Below are 9 crystals that contain vanadium with their maximum zone-centre phonon frequency without LO shift and Fermi velocity. All values were calculated with LDA using Quantum ESPRESSO.

```
crystal               max. phonon at Γ, no LO shift (cm⁻¹)  mean Fermi velocity (×10⁵ m/s)
VRuSi (half-Heusler)                                   298                            2.36
VN (zinc blende)                                       572                            2.52
VH2 (fluorite)                                        1409                            3.64
VSi (rock salt)                                        424                            3.67
V2CO (R-3m)                                            806                            4.17
VB (rock salt)                                         663                            4.44
ZrVN2 (R-3m)                                           592                            4.62
VO (rock salt)                                         271                            4.74
VC (rock salt)                                         586                            4.90
```

At 4.90 ×10⁵ m/s, the Fermi velocity of VC is the highest Fermi velocity here. The lowest Fermi velocity is that of VRuSi, at 2.36 ×10⁵ m/s. For this set, the maximum zone-centre phonon frequency without LO shift and the Fermi velocity look largely unrelated.